## Lattice parameters c for a set of crystals of space group R3c

For 10 crystals of space group R3c, the lattice parameters c below were calculated with AM05 in SIESTA. Only the mean atomic mass is taken from the formula. The calculations do not supply it.

```
crystal  mean atomic mass (u)   c (Å)
AlGaO3                   28.9  13.189
LiNbO3                   29.6  13.831
ScGaO3                   32.5  13.775
NaNbO3                   32.8  13.744
AlInO3                   38.0  13.260
GaInO3                   46.5  13.839
LiTaO3                   47.2  13.753
LuAlO3                   50.0  12.700
ZrCdO3                   50.3  14.467
LuGaO3                   58.5  13.636
```

The lattice parameter c ranges from 12.700 Å for LuAlO3 to 14.467 Å for ZrCdO3. Sorting by lattice parameter c does not sort the crystals by mean atomic mass in any clear way. Averaged over the 3 crystals that contain aluminium, the lattice parameter c is 13.050 Å, against 13.864 Å for the others.